**Computed values of electron affinity, ionisation energy and minimum direct gap for films that contain hydrogen**

This table records the electron affinity, ionisation energy and minimum direct gap calculated for 13 films that contain hydrogen. Quantum ESPRESSO was used with PBEsol throughout.

| crystal | crystal structure | film | electron affinity (eV) | ionisation energy (eV) | minimum direct gap (eV) |
|---|---|---|---|---|---|
| BaAlSiH(11-20) | P3m1 | 4.3 Å | 3.115 | 3.661 | 0.67 |
| Ca2HN(10-10) | P-3m1 | 12.0 Å | 1.374 | 2.063 | 0.80 |
| YHSe(11-20) | P-6m2 | 5.7 Å | 3.188 | 4.346 | 1.16 |
| AgHF2(11-20) | R-3m | 7.4 Å | 4.173 | 6.027 | 1.86 |
| Ca2OsH6(111) | Fm-3m | 12.4 Å | 1.202 | 3.888 | 2.69 |
| Na4H2ClF(11-20) | – | 7 Å, F at the surface | 1.067 | 3.976 | 2.91 |
| NaHS(100) | – | 11 Å, Na at the surface | 2.000 | 4.986 | 2.99 |
| Na4H3F(110) | P4/mmm | 7.1 Å | 0.774 | 4.237 | 3.52 |
| Li2HCl(10-10) | R-3m | 4.8 Å | 2.139 | 5.605 | 3.59 |
| Rb2CaH3Cl(001) | – | 15 Å, Cl at the surface | 1.753 | 5.116 | 3.69 |
| Mg3H2Br2Cl2(100) | – | 7 Å, Br at the surface | 3.048 | 7.219 | 4.25 |
| Sr3H2F4(111) | – | 10 Å, H at the surface | 1.211 | 5.579 | 4.70 |
| Mg3HF5(110) | – | 10 Å, H at the surface | 2.187 | 5.794 | 4.79 |

The ionisation energy tended to follow the minimum direct gap. Crystals whose minimum direct gap was larger generally showed a higher ionisation energy. Na4H3F(110) and AgHF2(11-20) went against this. With a minimum direct gap of 3.52 eV, Na4H3F(110) exceeded AgHF2(11-20), at 1.86 eV, yet the ionisation energy of Na4H3F(110) was 4.237 eV and thus lower than the 6.027 eV of AgHF2(11-20). A further exception was found for Ca2OsH6(111) and YHSe(11-20): Ca2OsH6(111) had the larger minimum direct gap (2.69 eV against 1.16 eV), yet its ionisation energy was lower than that of YHSe(11-20) (3.888 eV against 4.346 eV).